Table 1 gives calculated values of electronic permittivity, band gap and birefringence for 7 crystals that contain oxygen. The calculations used LDA and were run in VASP 6.6.1. The crystal structures were relaxed beforehand with r2SCAN. Mean atomic masses are fixed by the composition. They do not depend on the calculations.

```
crystal,structure,electronic relative permittivity,band gap (eV),"birefringence, extraordinary less ordinary index",mean atomic mass (u)
SiO2,P3_221,2.5,5.7,0.010,20
SrCaTi2O6,R3,4.8,3.5,-0.242,32
Zr2SiGeO8,I-4m2,4.3,4.6,0.071,34
MgSnO3,R-3,3.8,2.8,-0.093,38
ZnSnO3,R-3,4.7,1.5,-0.063,46
Sr2HfGeO6,Fm-3m,4.3,4.5,0.000,52
BaZrO3,cubic perovskite,4.9,3.1,0.000,55
```

The data show a tendency for the band gap and the birefringence to move together. A crystal with a larger band gap mostly has a higher birefringence. SrCaTi2O6 runs against this tendency when compared with ZnSnO3. Its band gap is larger, with 3.5 eV as opposed to 1.5 eV. Its birefringence, however, is lower, with -0.242 as opposed to -0.063. Across the table, the band gap is largest for SiO2 and smallest for ZnSnO3. The two values are 5.7 eV and 1.5 eV.

Measured band gaps are usually larger than those obtained with LDA. These calculations leave open whether each crystal can be prepared. A number of them exist only on paper.